**Density of states near the Fermi level and work function for a set of films that contain nickel**

For 11 films that contain nickel, the table gives the density of states near the Fermi level and work function as calculated with r2SCAN+rVV10. The calculations were run in the unnamed code.

```
crystal          crystal structure                     film  DOS within 0.2 eV of the Fermi level (states/eV per atom)  work function (eV)
HfNi3(0001)                   R-3m                   19.0 Å                                                        0.3                4.69
GaNiPdAs(010)               Pmn2_1                   11.3 Å                                                        0.5                4.92
La2Ni2Sn(100)               P4/mbm                   11.2 Å                                                        0.6                2.47
NiIrSi2(010)                     –  12 Å, Ir at the surface                                                        0.3                4.80
GaNi7P2(100)                I4/mmm                    7.2 Å                                                        0.6                4.76
BeNi(110)                CsCl type                    3.7 Å                                                        0.4                5.07
Ni2PtIrSi4(010)                  –  12 Å, Pt at the surface                                                        0.4                4.73
NiSi(110)                     Pnma                    7.0 Å                                                        0.3                4.74
NiSb2(010)                    Pnnm                   12.5 Å                                                        0.5                4.71
LiNiSO(11-20)                 P3m1                    7.5 Å                                                        0.5                3.50
NiPdSi2(100)                Pmn2_1                    6.8 Å                                                        0.4                4.75
```

Of all the crystals here, BeNi(110) has the largest work function (5.07 eV), while La2Ni2Sn(100) has the smallest (2.47 eV). Comparing the work function with the density of states near the Fermi level, there is no clear relation between them for this set of crystals. Compare GaNi7P2(100) and Ni2PtIrSi4(010). Their work functions are 4.76 eV and 4.73 eV, nearly equal, but their densities of states near the Fermi level are 0.6 states/eV per atom and 0.4 states/eV per atom.